For 6 point defects in crystals that contain hafnium, the defect formation energy and density of states near the Fermi level were calculated with r2SCAN, using the unnamed code, and are given in the following table.

\begin{tabular}{lrrrr}
\hline
crystal & crystal structure & defect & defect formation energy (eV) & DOS within 0.4 eV of the Fermi level (states/eV per atom) \\
\hline
ZrHfN2 & P-6m2 & N vacancy, cell of 47 atoms & 3.65 & 0.3 \\
Hf3TiN4 & C2/m & Hf vacancy (site 3 of 4), cell of 47 atoms & 2.12 & 0.3 \\
HfN & NiAs type & Hf vacancy, cell of 35 atoms & -0.36 & 0.2 \\
Hf2Ti2C3N & R-3m & N vacancy, cell of 31 atoms & 2.89 & 0.2 \\
ZrHfV4 & F-43m & V vacancy, cell of 23 atoms & 1.96 & 1.7 \\
HfMo2 & cubic Laves & H interstitial, cell of 25 atoms & -0.24 & 0.5 \\
\hline
\end{tabular}

With respect to the defect formation energy, the extremes are the N vacancy in ZrHfN2 at 3.65 eV and the Hf vacancy in HfN at −0.36 eV. Within this table, the density of states near the Fermi level and the defect formation energy show no clear relation.